### Results for iodine-doped crystals: distance to the site's neighbours and substitution energy

Using PBE in VASP 6.6.1, we calculate the distance to the site's neighbours and substitution energy for each of 12 iodine-doped crystals. The table shows the values.

```
crystal     crystal structure                                                              defect  mean distance to neighbours (Å)  substitution energy (eV)
FeSe2                    Pnnm                                           I-doped, cell of 24 atoms                           2.5642                       1.6
PdSe2                    Pa-3                                           I-doped, cell of 24 atoms                           2.8365                       0.7
Li2MoSiTe6                 Cm                                           I-doped, cell of 30 atoms                           2.8731                      −0.4
TiTeSe                      –                                    I-doped, sheet, cell of 36 atoms                           2.8926                      −0.2
LiPSe2                     Cc  I-doped, +2.4% biaxial strain in the (100) plane, cell of 32 atoms                           2.9348                       0.7
ZnCdSe2                  P3m1                                           I-doped, cell of 36 atoms                           2.9628                       1.2
ZrTe                NiAs type                                           I-doped, cell of 36 atoms                           2.9764                       1.2
Cd4Hg2Se5S               P3m1                                           I-doped, cell of 36 atoms                           3.0901                       0.6
Sn4TeSe2S5                 Cm                                           I-doped, cell of 24 atoms                           3.1182                       0.0
LaSe                rock salt                                           I-doped, cell of 32 atoms                           3.1929                       2.0
BiSb3Te6                    –                                    I-doped, sheet, cell of 20 atoms                           3.2503                       0.2
BaSrCl2F2                Imma                                           I-doped, cell of 24 atoms                           3.3977                       1.5
```

In this table, distance to the site's neighbours and substitution energy show no clear relation. For the remaining crystals the mean substitution energy is 1.2 eV, while for the 5 that contain tellurium it is 0.2 eV. The defects carry no charge, and the energies assume exchange of atoms with the pure elements.